### Band gap, mean nearest-neighbour distance and density across crystals of space group P2/c

Here we collect 9 crystals of space group P2/c. For each, the band gap, mean nearest-neighbour distance and density were calculated with PBE+D3(BJ), using VASP.

```
crystal  band gap (eV)  mean nearest-neighbour distance (Å)  density (g/cm³)
ZrI4             1.719                                2.779              5.0
HfI4             2.014                                2.761              5.7
ZrPtSe4          0.303                                2.568              7.4
ZrPtS4           0.877                                2.438              5.7
TiBr4            1.672                                2.420              4.2
SnCl4            2.326                                2.414              3.2
ZrCl4            3.587                                2.395              2.8
TiCl4            2.398                                2.256              2.5
HfF4             6.414                                2.109              6.9
```

The mean nearest-neighbour distance ranges from 2.109 Å for HfF4 up to 2.779 Å for ZrI4. Crystals with a larger mean nearest-neighbour distance mostly have a smaller band gap, although this is a tendency rather than a strict rule. Not every pair follows this. Although ZrI4 has a larger mean nearest-neighbour distance than ZrPtSe4 (2.779 Å against 2.568 Å), its band gap is larger (1.719 eV against 0.303 eV). The band gaps given here come from PBE+D3(BJ), which usually yields smaller values than measurement.